Calculations with MACE-MPA-0 in MACE gave the elastic constant C44, shear modulus and elastic constant C12 of 15 crystals that contain mercury. These values are collected in the table. The mean atomic mass is not a calculated result. It follows from the formula.

| crystal | C44 (GPa) | shear modulus (GPa) | mean atomic mass (u) | C12 (GPa) |
|---|---|---|---|---|
| Be3HgO4 (I-42m) | 84.7 | 68.5 | 36.45 | 122.98 |
| Mg2ZnHgO4 (P4/mmm) | 65.0 | 47.4 | 47.32 | 118.14 |
| HgPd3C (Pm-3m) | 30.8 | 33.5 | 106.37 | 108.52 |
| MgHgC2O6 (R-3) | 15.0 | 26.8 | 34.49 | 93.08 |
| LuMgHg2 (Heusler) | 34.3 | 25.1 | 150.11 | 47.51 |
| Al4FeHgSe8 (F-43m) | 35.8 | 22.1 | 71.15 | 57.17 |
| Zn2HgSeS2 (P3m1) | 17.2 | 20.6 | 79.07 | 33.46 |
| HgSiAsN (P3m1) | 4.8 | 17.3 | 79.40 | 65.63 |
| Ag2HgO2 (I4/mmm) | 10.7 | 14.4 | 89.67 | 41.79 |
| MgHgTeSe (R3m) | 10.6 | 13.7 | 107.87 | 28.23 |
| HgSe (zinc blende) | 21.0 | 13.3 | 139.78 | 35.49 |
| Hg4TeSe2S (P3m1) | 11.8 | 13.3 | 140.00 | 33.61 |
| CaCdHg6S8 (P-42m) | 18.0 | 12.4 | 100.78 | 42.03 |
| CsHgCl3 (cubic perovskite) | 11.0 | 11.2 | 87.97 | 22.15 |
| HgPb2B2O6 (R-3m) | 6.2 | 9.2 | 66.60 | 124.55 |

The shear modulus ranges from 9.2 GPa for HgPb2B2O6 to 68.5 GPa for Be3HgO4. Crystals with a higher shear modulus mostly have a higher elastic constant C44 as well. Check HgSiAsN and CaCdHg6S8 for yourself. HgSiAsN has the higher shear modulus (17.3 GPa, against 12.4 GPa for CaCdHg6S8), yet its elastic constant C44 (4.8 GPa) is lower than that of CaCdHg6S8 (18.0 GPa).